## Data set on films with (110) faces, with ionisation energy and surface energy

The table lists ionisation energy and surface energy for 9 films with (110) faces, all calculated with PBEsol in the unnamed code.

```
crystal,crystal structure,film,ionisation energy (eV),surface energy (J/m²)
MgO(110),rock salt,16.4 Å,4.676,2.33
Si4GeC(110),P-1,13.8 Å,4.854,1.94
Ag2O3(110),Fdd2,12.1 Å,6.223,1.46
Lu2Si2O7(110),C2/m,15.8 Å,6.625,1.07
LaH3(110),Fm-3m,9.7 Å,2.306,0.91
AlSb(110),zinc blende,13.1 Å,4.857,0.63
CdSiBi2(110),I-42d,11.5 Å,4.258,0.39
ZnTe(110),zinc blende,19.3 Å,5.120,0.34
Pb5Te4Se(110),I4/mmm,9.6 Å,4.507,0.22
```

Of the crystals listed, Lu2Si2O7(110) had the highest ionisation energy, 6.625 eV, and LaH3(110) the lowest ionisation energy, 2.306 eV. The data gave no sign of a clear link between surface energy and ionisation energy. Of the crystals listed, 3 contain oxygen. Their mean ionisation energy was 5.841 eV, that of the others 4.317 eV.